### Table of volume per atom and density for crystals of space group R-3m

Below are the volume per atom and density of 11 crystals of space group R-3m. They were calculated with PBEsol+D3(BJ). The program was the unnamed code. The formula of each crystal gives its mean atomic mass. No calculation is involved in that value.

| crystal | volume per atom (Å³) | density (g/cm³) | mean atomic mass (u) |
|---|---|---|---|
| NaHF2 | 11.62 | 2.21 | 15.5 |
| C | 8.59 | 2.32 | 12.0 |
| GeCN2 | 13.69 | 3.42 | 28.2 |
| P | 13.85 | 3.71 | 31.0 |
| Ti2HC | 9.36 | 4.82 | 27.2 |
| MoS2 | 15.87 | 5.58 | 53.4 |
| As | 19.79 | 6.29 | 74.9 |
| CoO | 9.62 | 6.47 | 37.5 |
| SnO2 | 12.27 | 6.80 | 50.2 |
| Sb | 28.31 | 7.14 | 121.8 |
| PtTe | 21.29 | 12.58 | 161.3 |

Where the mean atomic mass is higher, the volume per atom is usually larger too. CoO and GeCN2 go against this tendency. The mean atomic mass of CoO is higher, at 37.5 u against 28.2 u. Yet its volume per atom is smaller, at 9.62 Å³ against 13.69 Å³. Likewise, SnO2 has a higher mean atomic mass than P, with 50.2 u against 31.0 u. Despite this, the volume per atom of SnO2 is smaller than that of P, with 12.27 Å³ against 13.85 Å³.